Table of maximum zone-centre phonon frequency without LO shift, formation energy and Poisson's ratio for crystals of space group Amm2 that contain silicon

This table lists the maximum zone-centre phonon frequency without LO shift, formation energy and Poisson's ratio of 10 crystals of space group Amm2 that contain silicon, calculated with MACE-MPA-0 in MACE.

```
crystal       max. phonon at Γ, no LO shift (cm⁻¹)  formation energy (eV/atom)  Poisson's ratio
Co3Pd2MoSi3                                    357                     −0.4526            0.329
Nb2Mo2Si5Ge3                                   354                     −0.3561            0.214
Zr3Ta3Mo2Si4                                   322                     −0.5656            0.280
BaZrSi2                                        322                     −0.3792            0.265
Zr3Ru2MoSi3                                    374                     −0.8738            0.295
NbWSi3Ge                                       370                     −0.3388            0.223
V2Mo2Si5Ge3                                    387                     −0.3373            0.213
Ta2Mo2Si5Ge3                                   350                     −0.3085            0.215
NiPd5Si3                                       379                     −0.6156            0.389
Pd3PtSi4                                       342                     −0.5290            0.332
```

There is a general tendency here: the Poisson's ratio is mostly lower where the formation energy is higher. Not every pair fits. The formation energy of Co3Pd2MoSi3 is higher than that of Zr3Ta3Mo2Si4 (−0.4526 eV/atom against −0.5656 eV/atom), and still the Poisson's ratio of Co3Pd2MoSi3 is higher (0.329 against 0.280). The highest Poisson's ratio in the table belongs to NiPd5Si3, at 0.389, and the lowest Poisson's ratio belongs to V2Mo2Si5Ge3, at 0.213.